# Minimum direct gap, density, formation energy and volume per atom for a set of crystals of two elements

The minimum direct gap, density, formation energy and volume per atom of 7 crystals of two elements were calculated with TPSS in VASP 6.6.1, and the results are collected in the following table.

```
crystal	structure	minimum direct gap (eV)	density (g/cm³)	formation energy (eV/atom)	volume per atom (Å³)
MgS	P6_3mc	3.622	2.0	-1.503	22.99
SnO2	Fd-3m	1.517	2.8	-1.227	29.72
BN	wurtzite	8.466	3.5	-1.192	5.97
SrO	rock salt	3.465	4.9	-2.789	17.39
GaAs	zinc blende	0.431	5.2	-0.340	23.31
Ta2O5	Cmmm	2.818	7.4	-2.820	14.10
HfO2	Pca2_1	4.681	10.5	-3.603	11.12
```

The volume per atom ranges from 5.97 Å³ for BN to 29.72 Å³ for SnO2. A larger volume per atom is, for most entries, accompanied by a smaller minimum direct gap. MgS and Ta2O5 run counter to this tendency. With 22.99 Å³, MgS has a larger volume per atom than Ta2O5 with 14.10 Å³, but a larger minimum direct gap: 3.622 eV compared with 2.818 eV.